## On the shear modulus and mean nearest-neighbour distance of crystals of three elements

The following table gives the calculated shear modulus and mean nearest-neighbour distance of 9 crystals of three elements. The calculations were carried out with PET-MAD-S 1.6 in UPET.

```
crystal	structure	shear modulus (GPa)	mean nearest-neighbour distance (Å)
La3Cd2Hg	P-3m1	12	3.348
ZnSn3Te4	Pm-3m	23	3.116
LaTeF	P6_3mc	20	2.758
Mg3Zn5Te8	Pm	18	2.672
Si7GeSn2	Imm2	43	2.428
Zn2BeS3	P3m1	41	2.214
GaInO3	P6_3/mmc	85	1.988
Li3BiO4	Pmn2_1	31	1.962
Mo3Si5C8	P3m1	110	1.913
```

In general, a higher shear modulus is accompanied by a smaller mean nearest-neighbour distance, although the relation is not strict. The tendency does not hold for ZnSn3Te4 and Mg3Zn5Te8. Here ZnSn3Te4 has the higher shear modulus (23 GPa, against 18 GPa for Mg3Zn5Te8), but its mean nearest-neighbour distance, 3.116 Å, is larger than the 2.672 Å found for Mg3Zn5Te8. Of all entries, the mean nearest-neighbour distance of La3Cd2Hg is the largest, with 3.348 Å. The mean nearest-neighbour distance of Mo3Si5C8 is the smallest, with 1.913 Å.